**Calculated minimum direct gap and ionisation energy for films that contain silver**

The table lists the minimum direct gap and ionisation energy of 13 films that contain silver, as calculated with PBE in GPAW 26.7.0.

| crystal | crystal structure | film | minimum direct gap (eV) | ionisation energy (eV) |
|---|---|---|---|---|
| ScAgS2(11-20) | R3m | 3.8 Å | 2.1 | 5.86 |
| AgCl(001) | rock salt | 11.2 Å | 2.2 | 5.61 |
| Ag2Se(001) | P2_12_12_1 | 3.8 Å | 0.8 | 4.52 |
| CuAgS(010) | Cmcm | 3.4 Å | 1.5 | 5.21 |
| SrAgSeF(100) | P4/nmm | 6.3 Å | 0.6 | 3.64 |
| K3Ag2Cl5(110) | – | 11 Å, Ag at the surface | 2.3 | 7.02 |
| AgSbTe2(11-20) | R-3m | 8.7 Å | 0.6 | 4.26 |
| Cs3RbAg2Au6Se6(010) | – | 11 Å, Ag at the surface | 1.1 | 4.58 |
| AlAgSe2(110) | I-42d | 8.5 Å | 1.8 | 5.75 |
| Li3Be5Ag2As5(100) | – | 9 Å, Ag at the surface | 0.5 | 4.47 |
| Cu3AgO2(0001) | R-3m | 9.4 Å | 1.0 | 5.38 |
| Li2AgSb(100) | Cmcm | 12.1 Å | 0.4 | 3.32 |
| Tl2Ag2AsCl(100) | Pmn2_1 | 4.6 Å | 1.3 | 4.59 |

An ionisation energy of 7.02 eV is calculated for K3Ag2Cl5(110), the highest value in the table. The lowest, 3.32 eV, belongs to Li2AgSb(100). Where the ionisation energy is higher, the minimum direct gap is usually larger too. Cu3AgO2(0001) does not follow this tendency. Compared with Tl2Ag2AsCl(100), it has the higher ionisation energy (5.38 eV against 4.59 eV), but the smaller minimum direct gap (1.0 eV against 1.3 eV). For the 3 crystals that contain chlorine, the ionisation energy averages 5.74 eV. The remaining crystals average 4.70 eV.